### Computed distance to the site's neighbours, change in volume per atom and density of states near the Fermi level for point defects in crystals that contain indium

The table lists the distance to the site's neighbours, change in volume per atom and density of states near the Fermi level of 14 point defects in crystals that contain indium, calculated with r2SCAN in the unnamed code.

```
crystal       crystal structure                      defect  mean distance to neighbours (Å)  change in volume (%)  DOS within 0.4 eV of the Fermi level (states/eV per atom)
In2SbP                      R3m  Se-doped, cell of 28 atoms                           2.7572                  −0.3                                                      0.144
In3Pd2                    P-3m1                    11.1% Pb                           2.8319                   2.2                                                      0.280
In4Ag3                     Amm2                    6.25% Cd                           3.0955                  −0.5                                                      0.319
InNi                  CsCl type                      25% Co                           2.7040                   0.8                                                      0.368
In2Ag                    I4/mcm  Cd-doped, cell of 24 atoms                           3.0040                   1.5                                                      0.371
In2NiAu                    C2/m                    16.7% Pt                           2.7860                   1.5                                                      0.379
In7Sb2As5                  C2/m   S-doped, cell of 28 atoms                           2.8417                  −1.7                                                      0.428
InP                   rock salt                    6.25% Fe                           2.3166                  −1.5                                                      0.455
Ba10Al10InBi               Pmm2                        5% Y                           3.9541                  −0.9                                                      0.462
InTlBi2                    Pmma                      25% Mg                           3.4512                  −1.8                                                      0.462
Sc3InN                    Pm-3m  Ge-doped, cell of 35 atoms                           3.1077                  −1.1                                                      0.471
ScInCu                 P6_3/mmc  Hf-doped, cell of 36 atoms                           3.0283                  −0.3                                                      0.627
InNi3                Cu3Au type  Al-doped, cell of 32 atoms                           2.5295                  −1.6                                                      0.732
InPt7                     Fm-3m  Ge-doped, cell of 32 atoms                           2.7800                  −0.7                                                      0.976
```

- No clear link between the distance to the site's neighbours and the change in volume per atom is apparent in these data.
- Ba10Al10InBi with 5% Y shows the largest distance to the site's neighbours in the table, 3.9541 Å, while InP with 6.25% Fe shows the smallest, 2.3166 Å.
- With nearly equal distance to the site's neighbours, 2.8319 Å for In3Pd2 with 11.1% Pb and 2.8417 Å for S-doped In7Sb2As5, the two crystals still differ clearly in change in volume per atom, 2.2 % compared with −1.7 %.